For 8 crystals that contain nickel, the table gives mean nearest-neighbour distance and density of states near the Fermi level as calculated with SCAN in VASP.

| crystal | mean nearest-neighbour distance (Å) | DOS within 0.2 eV of the Fermi level (states/eV per atom) |
|---|---|---|
| TaNiGe2 (I4/mmm) | 2.648 | 0.78 |
| NiCuPdSn (F-43m) | 2.642 | 0.48 |
| Ni2RuSn (Heusler) | 2.582 | 1.01 |
| BaNi2As2 (I4/mmm) | 2.543 | 0.69 |
| SrNi2As2 (I4/mmm) | 2.518 | 0.58 |
| NbNi3 (Pmmn) | 2.505 | 0.61 |
| CaNi2As2 (I4/mmm) | 2.489 | 0.46 |
| Fe2CoNi4Pt (Pmmm) | 2.481 | 0.39 |

TaNiGe2 shows the largest mean nearest-neighbour distance here (2.648 Å), Fe2CoNi4Pt the smallest (2.481 Å). The density of states near the Fermi level and the mean nearest-neighbour distance tend to rise together: a crystal whose density of states near the Fermi level is higher usually has a larger mean nearest-neighbour distance. Compare BaNi2As2 with NiCuPdSn: BaNi2As2 has the higher density of states near the Fermi level, 0.69 states/eV per atom against 0.48 states/eV per atom, and still its mean nearest-neighbour distance (2.543 Å) is smaller than that of NiCuPdSn (2.642 Å). In the series CaNi2As2 2.489 Å, SrNi2As2 2.518 Å, BaNi2As2 2.543 Å, one element is replaced by the next one down its group each time, and the mean nearest-neighbour distance increases at each step.